Crystals that contain hafnium and their maximum atomic spin moment, formation energy and mean nearest-neighbour distance

We calculated the maximum atomic spin moment, formation energy and mean nearest-neighbour distance of 6 crystals that contain hafnium with LDA, using SIESTA, and collected the results in the table.

| crystal | structure | max. spin moment of an atom (μB) | formation energy (eV/atom) | mean nearest-neighbour distance (Å) |
|---|---|---|---|---|
| HfVO4 | I4_1md | 0.92 | -3.34 | 1.918 |
| HfVO4 | I-4m2 | 0.88 | -3.29 | 1.930 |
| Hf2TiVO8 | C222 | 0.84 | -3.56 | 1.938 |
| Hf3VO8 | C222 | 0.92 | -3.67 | 1.967 |
| Hf2NbVO8 | Cmm2 | 1.56 | -3.42 | 1.983 |
| ZrHfNbMoO8 | P2 | 1.86 | -3.21 | 2.008 |

The largest mean nearest-neighbour distance in the table belongs to ZrHfNbMoO8 (2.008 Å), the smallest to HfVO4 (I4_1md) (1.918 Å). There is a clear tendency in the table. Crystals whose mean nearest-neighbour distance is larger usually have a maximum atomic spin moment that is larger. Not every pair follows this. For Hf2TiVO8 and HfVO4 (I4_1md) the mean nearest-neighbour distance is 1.938 Å and 1.918 Å, and the maximum atomic spin moment is 0.84 μB and 0.92 μB, so Hf2TiVO8 has the larger mean nearest-neighbour distance but the smaller maximum atomic spin moment.